## Mean nearest-neighbour distance, formation energy and net spin moment per atom for a set of crystals that contain selenium

Listed below are 9 crystals that contain selenium with their mean nearest-neighbour distance, formation energy and net spin moment per atom. These are calculated values, obtained with rev-vdW-DF2 in VASP 6.6.1.

```
crystal	mean nearest-neighbour distance (Å)	formation energy (eV/atom)	net moment per atom (μB)
MnSeO4 (Cmcm)	1.7493	-1.01	0.832
Mn2TeSeS2 (Pm)	2.3933	-0.51	0.879
FeNiSeS (Pmm2)	2.2422	-0.41	0.000
Cr2TeSe2 (R3m)	2.5840	-0.29	1.200
MnSbSe3 (C2/m)	2.5277	-0.26	0.000
CrPSe3 (C2/m)	2.3867	-0.23	0.555
Mn2Ge2TeSe3 (Pm)	2.6786	-0.16	1.201
PtReSe4 (P3m1)	2.5311	-0.13	0.150
VPtTe2Se2 (P-6m2)	2.6298	-0.13	0.094
```

The mean nearest-neighbour distance ranges from 1.7493 Å for MnSeO4 to 2.6786 Å for Mn2Ge2TeSe3. Crystals with a larger mean nearest-neighbour distance tend, on the whole, to have a higher formation energy as well. For Cr2TeSe2 and CrPSe3 the tendency is reversed. The mean nearest-neighbour distance is 2.5840 Å for Cr2TeSe2 and 2.3867 Å for CrPSe3, while the formation energy is -0.29 eV/atom and -0.23 eV/atom, so that the formation energy of Cr2TeSe2 is lower despite its larger mean nearest-neighbour distance. Whether each of these crystals can be made is not something these calculations reveal, and a number of them exist only on paper.